Calculated values of band gaps across crystals of space group Pnma

For 15 crystals of space group Pnma, the band gaps were calculated with SCAN using VASP 6.6.1, and the results are collected in the table below. These calculations start from structures that had already been relaxed with r2SCAN. The mean atomic mass column is taken from the formula rather than from the calculations.

```
crystal  band gap (eV)  mean atomic mass (u)
CaCO3             5.44                 20.02
TiO2              3.50                 26.62
In2Se3            1.20                 93.31
Bi2Se3            1.13                130.97
Sb2Se3            1.04                 96.09
As2Se3            0.87                 77.35
In2O3             0.77                 55.53
TaCuS3            0.60                 68.14
Ca2Ge             0.53                 50.93
Ni3B              0.00                 46.72
Ni4B3             0.00                 38.17
ZrNiGe            0.00                 74.18
Zr2CN             0.00                 52.12
PtSi              0.00                111.58
Fe3B              0.00                 44.59
```

The band gap does not appear to follow the mean atomic mass in any consistent way here. A steady rise in the band gap is seen when a single element is taken down its group: As2Se3 0.87 eV, Sb2Se3 1.04 eV, Bi2Se3 1.13 eV. The 3 crystals that contain oxygen have a mean band gap of 3.24 eV, compared with 0.45 eV for the rest.